**Calculated maximum atomic spin moment and gap between filled and empty levels for indium vacancies in crystals that contain nitrogen**

The table below lists the maximum atomic spin moment and gap between filled and empty levels of 10 indium vacancies in crystals that contain nitrogen. All values were calculated with r2SCAN in the unnamed plane-wave code.

| crystal | crystal structure | defect | max. spin moment of an atom (μB) | gap between filled and empty levels (eV) |
|---|---|---|---|---|
| AlIn3N4 | P3m1 | In vacancy (site 3 of 3), cell of 31 atoms | 0.66 | 0.4 |
| AlGaIn2N4 | P3m1 | In vacancy (site 1 of 2), cell of 31 atoms | 0.65 | 0.5 |
| InN | wurtzite | In vacancy, cell of 35 atoms | 0.64 | 0.0 |
| AlGaInN3 | Cm | In vacancy (site 1 of 2), cell of 23 atoms | 0.64 | 0.6 |
| Al3InN4 | P3m1 | In vacancy, cell of 31 atoms | 0.61 | 0.0 |
| InAlN2 | R3m | In vacancy, cell of 27 atoms | 0.59 | 0.8 |
| AlGa3In2N6 | P3m1 | In vacancy (site 1 of 2), cell of 35 atoms | 0.58 | 0.2 |
| GaInN2 | P-4m2 | In vacancy, −0.5% biaxial strain in the (001) plane, cell of 31 atoms | 0.52 | 0.2 |
| GaIn3N4 | P-43m | In vacancy, cell of 31 atoms | 0.52 | 0.2 |
| Al2GaInN4 | P-42m | In vacancy, cell of 31 atoms | 0.51 | 0.7 |

Across the table, the gap between filled and empty levels did not follow the maximum atomic spin moment in any clear way. Averaged over the 6 crystals that contain gallium, the maximum atomic spin moment was 0.57 μB. For the other crystals it was 0.62 μB.